CP2K calculations with LDA gave the density of states near the Fermi level and net spin moment per atom of the 19 crystals that contain vanadium set out in the table. The mean atomic mass given in the table is simply taken from the formula of each crystal.

| crystal | structure | DOS within 0.2 eV of the Fermi level (states/eV per atom) | net moment per atom (μB) | mean atomic mass (u) |
|---|---|---|---|---|
| VBiTe4 | P-6m2 | 0.62 | 0.13 | 128.39 |
| VTe2 | CdI2 type | 0.72 | 0.21 | 102.05 |
| VMoTe2Se2 | P3m1 | 0.34 | 0.12 | 93.34 |
| VSbSe4 | P2/m | 0.49 | 0.00 | 81.43 |
| VTeS | P-3m1 | 0.64 | 0.00 | 70.20 |
| VPSe4 | P-6m2 | 0.68 | 0.00 | 66.30 |
| VSe | rock salt | 1.66 | 1.30 | 64.96 |
| VBiS4 | P-6m2 | 0.84 | 0.00 | 64.69 |
| V2Se3S | P3m1 | 0.77 | 0.17 | 61.81 |
| VMoSe2S2 | P-6m2 | 0.36 | 0.11 | 61.49 |
| VCuSeS | Pmm2 | 0.44 | 0.50 | 56.38 |
| VSnS4 | C2/m | 0.46 | 0.08 | 49.65 |
| VSnS4 | P2/m | 0.46 | 0.10 | 49.65 |
| VAlCo2 | Heusler | 0.59 | 0.48 | 48.95 |
| VFe2Si | Heusler | 0.91 | 0.19 | 47.68 |
| VMoS4 | P-6m2 | 0.49 | 0.00 | 45.86 |
| VS2 | P6_3/mmc | 0.91 | 0.07 | 38.35 |
| TiVO3 | R3c | 0.53 | 0.26 | 29.36 |
| VO2 | rutile | 0.53 | 0.32 | 27.65 |

Sorting by mean atomic mass does not bring the net spin moment per atom into any recognisable order here. Although the mean atomic mass of VSe (64.96 u) is close to that of VBiS4 (64.69 u), the net spin moment per atom is quite different, 1.30 μB for VSe and 0.00 μB for VBiS4.